For 11 crystals of space group P-3m1, the elastic constant C33, elastic constant C11, elastic constant C13 and volume per atom were determined by calculation. The method was rVV10 and the code was the unnamed code.

| crystal | C33 (GPa) | C11 (GPa) | C13 (GPa) | volume per atom (Å³) |
|---|---|---|---|---|
| VCrTe4 | 50.16 | 70 | 25 | 26.6 |
| Zr2Te3Se | 40.68 | 73 | 14 | 30.2 |
| Sc2Ge2Se3S2 | 63.93 | 99 | 22 | 23.0 |
| TaWTe4 | 50.27 | 108 | 14 | 27.4 |
| WMoTe4 | 50.46 | 117 | 14 | 26.6 |
| PtTeSe | 47.07 | 143 | 36 | 24.1 |
| WTeSe | 53.51 | 146 | 14 | 23.9 |
| PtSnS4 | 33.12 | 151 | 23 | 21.3 |
| MgH2O2 | 69.85 | 161 | 16 | 8.2 |
| WMoSe4 | 55.60 | 169 | 14 | 21.4 |
| WMoS4 | 57.03 | 216 | 13 | 18.6 |

In broad terms, the elastic constant C11 tends to be lower where the volume per atom is larger. Comparing WMoTe4 with Sc2Ge2Se3S2 illustrates a departure from the trend. With a volume per atom of 26.6 Å³ against 23.0 Å³, WMoTe4 might be expected to follow the pattern, yet its elastic constant C11 of 117 GPa is higher than the 99 GPa found for Sc2Ge2Se3S2.

Along the series WMoS4 18.6 Å³, WMoSe4 21.4 Å³, WMoTe4 26.6 Å³, in which a single element is replaced by the one below it in its group, the volume per atom increases at every step. Of the crystals considered, Zr2Te3Se has the largest volume per atom, at 30.2 Å³, whereas MgH2O2 has the smallest, at 8.2 Å³. Averaged over the 6 crystals that contain tellurium, the volume per atom is 26.5 Å³. For the other crystals the mean is 18.5 Å³.